This table covers 7 films with (10-11) faces. For each crystal it gives mean nearest-neighbour distance, density of states near the Fermi level and work function. The values come from PBEsol calculations run in VASP 6.6.1.

| crystal | crystal structure | film | mean nearest-neighbour distance (Å) | DOS within 0.2 eV of the Fermi level (states/eV per atom) | work function (eV) |
|---|---|---|---|---|---|
| Y(10-11) | hcp | 10.9 Å | 3.38 | 2.13 | 3.20 |
| PtTe(10-11) | R-3m | 13.5 Å | 2.57 | 0.54 | 4.80 |
| CaSi2(10-11) | R-3m | 6.5 Å | 2.56 | 0.43 | 3.98 |
| Cu3Pt2(10-11) | R-3m | 9.2 Å | 2.50 | 0.69 | 5.11 |
| Fe2Ni(10-11) | CdI2 type | 4.0 Å | 2.36 | 1.09 | 4.85 |
| TaN(10-11) | P-62m | 9.7 Å | 2.04 | 0.36 | 4.11 |
| Ti2O3(10-11) | R-3c | 8.3 Å | 1.90 | 0.44 | 3.55 |

Knowing the mean nearest-neighbour distance of a crystal in this table says little about its work function. For Cu3Pt2(10-11), the work function is 5.11 eV. No other crystal in the table reaches this value. At the other end, Y(10-11) has the smallest work function, 3.20 eV.